The table below lists the density and volume per atom of 11 crystals of space group P4_2/mnm that contain oxygen, as I calculated them with SevenNet-0 in SevenNet 0.13.0. The column with the mean atomic mass is taken from the formula, not from the calculations.

| crystal | density (g/cm³) | mean atomic mass (u) | volume per atom (Å³) |
|---|---|---|---|
| MgO | 2.61 | 20.15 | 12.83 |
| BeO | 2.86 | 12.51 | 7.26 |
| Na3CuO3 | 3.12 | 25.79 | 13.72 |
| SiO2 | 4.14 | 20.03 | 8.03 |
| K3PtO2 | 4.18 | 57.40 | 22.83 |
| VO2 | 4.42 | 27.65 | 10.38 |
| MgNb2O6 | 4.74 | 34.01 | 11.91 |
| Li3AuO3 | 5.68 | 37.97 | 11.11 |
| HfNb2O6 | 6.80 | 51.14 | 12.48 |
| Ta2CoO6 | 8.09 | 57.43 | 11.79 |
| HfO2 | 9.16 | 70.16 | 12.72 |

Where the mean atomic mass is higher, the density tends to be higher too. One deviation concerns K3PtO2 and MgNb2O6: with 57.40 u against 34.01 u, K3PtO2 has the higher mean atomic mass, yet its density, 4.18 g/cm³, is lower than the 4.74 g/cm³ of MgNb2O6. Although the atoms of K3PtO2 are heavier than those of MgNb2O6, K3PtO2 has the lower density, because its volume per atom is 22.83 Å³ compared with 11.91 Å³. The density of HfO2, 9.16 g/cm³, is the highest in the table, and that of MgO, 2.61 g/cm³, is the lowest. The density of K3PtO2 is 4.18 g/cm³ and that of Ta2CoO6 is 8.09 g/cm³, although the mean atomic mass of the two hardly differs (57.40 u and 57.43 u).